**Computed elastic constant C11 and volume per atom, crystals that contain indium**

The following table holds calculated elastic constant C11 and volume per atom for 12 crystals that contain indium. We run all calculations with PET-OMat-S+D3(BJ) in UPET 0.3.1.

| crystal | structure | C11 (GPa) | volume per atom (Å³) |
|---|---|---|---|
| Al3Ga4InN8 | R-3m | 451.05 | 9.5 |
| Y2Sc3In2N7 | R3m | 347.91 | 12.5 |
| Y2In3N5 | R-3m | 314.94 | 13.4 |
| YInN2 | R-3m | 310.63 | 13.5 |
| K2InAgF6 | Fm-3m | 79.34 | 17.8 |
| Ga5InP6 | P3m1 | 137.08 | 21.1 |
| InS | P-6m2 | 72.94 | 26.2 |
| GaIn5As5P | P3m1 | 97.85 | 27.1 |
| Ga4In4Sb4As3P | P3m1 | 89.90 | 28.3 |
| InSbTe2S | R3m | 62.96 | 28.4 |
| In8TeSe6S | R3m | 62.85 | 29.7 |
| In2GeTe | I-42d | 54.62 | 32.9 |

In most cases, a larger volume per atom goes together with a lower elastic constant C11. The tendency does not hold for GaIn5As5P and K2InAgF6. With 27.1 Å³ against 17.8 Å³, GaIn5As5P has the larger volume per atom, yet its elastic constant C11 (97.85 GPa) is higher than that of K2InAgF6 (79.34 GPa). Ga4In4Sb4As3P and InS likewise go against it. With 28.3 Å³, Ga4In4Sb4As3P has a larger volume per atom than InS with 26.2 Å³, yet the elastic constant C11 of Ga4In4Sb4As3P (89.90 GPa) is higher than that of InS (72.94 GPa). Of all crystals in the table, In2GeTe has the largest volume per atom (32.9 Å³) and Al3Ga4InN8 the smallest (9.5 Å³).